## Calculated longitudinal speed of sound, lattice parameter c and elastic constant C11 of crystals of space group R-3

Calculated values of the longitudinal speed of sound, lattice parameter c and elastic constant C11 are reported here for 7 crystals of space group R-3. All calculations were carried out in the unnamed code at the HSE06 level.

```
crystal    longitudinal speed of sound (km/s)    c (Å)  C11 (GPa)
CoPtBr6                                 3.076  17.1936      48.38
CoPtCl6                                 3.825  16.2211      57.25
CaPbO3                                  5.232  15.3917     217.01
Ca2ScBiO6                               6.532  14.0474     272.29
MgHfF6                                  5.464  13.8194     120.63
CoPtF6                                  3.363  13.6313      57.57
CoPtH6                                  3.468  10.9751      87.18
```

The lowest longitudinal speed of sound was calculated for CoPtBr6 and the highest for Ca2ScBiO6, with values of 3.076 km/s and 6.532 km/s respectively. Crystals with a higher longitudinal speed of sound tend to have a higher elastic constant C11 as well. An exception is found in CoPtCl6 and CoPtF6: the longitudinal speed of sound of CoPtCl6 is higher (3.825 km/s against 3.363 km/s), yet its elastic constant C11 is lower (57.25 GPa against 57.57 GPa).